Calculations with PBE in VASP 6.6.1 gave the maximum shift of a host atom and density of states near the Fermi level of the 8 point defects in crystals that contain tantalum in this table.

```
crystal,crystal structure,defect,max. shift of a host atom (Å),DOS within 0.4 eV of the Fermi level (states/eV per atom)
Ta2NbVO8,Cmm2,"Nb-on-Ta antisite (site 1 of 2), cell of 24 atoms",0.07,0.436
HfTaC2,P-6m2,"C vacancy (next to 3 Hf and 2 Ta), cell of 31 atoms",0.14,0.327
TaNbC2,R-3m,"C vacancy (next to 6 Nb), cell of 31 atoms",0.08,0.342
Ta2WMoN4,P-6m2,"Ta-on-W antisite, cell of 32 atoms",0.02,0.313
ZrTaC2,R-3m,"N interstitial, cell of 29 atoms",0.18,0.269
ZrTaCN,R3m,"H interstitial, cell of 29 atoms",0.14,0.301
TaWMoP3,P3m1,"P vacancy (next to 3 Mo and 3 Ta), cell of 23 atoms",0.10,0.522
TaNbCo6,P4/mmm,"Nb-on-Ta antisite, cell of 32 atoms",0.00,1.091
```

The maximum shift of a host atom ranges from 0.00 Å for the Nb-on-Ta antisite in TaNbCo6 to 0.18 Å for the N interstitial in ZrTaC2. Where the maximum shift of a host atom is larger, the density of states near the Fermi level tends to be lower. Compare the P vacancy in TaWMoP3 and the Ta-on-W antisite in Ta2WMoN4: the P vacancy in TaWMoP3 has the larger maximum shift of a host atom (0.10 Å, 0.02 Å), but the higher density of states near the Fermi level (0.522 states/eV per atom, 0.313 states/eV per atom). For the 4 crystals that contain carbon, the mean maximum shift of a host atom is 0.14 Å. For the rest it is 0.05 Å.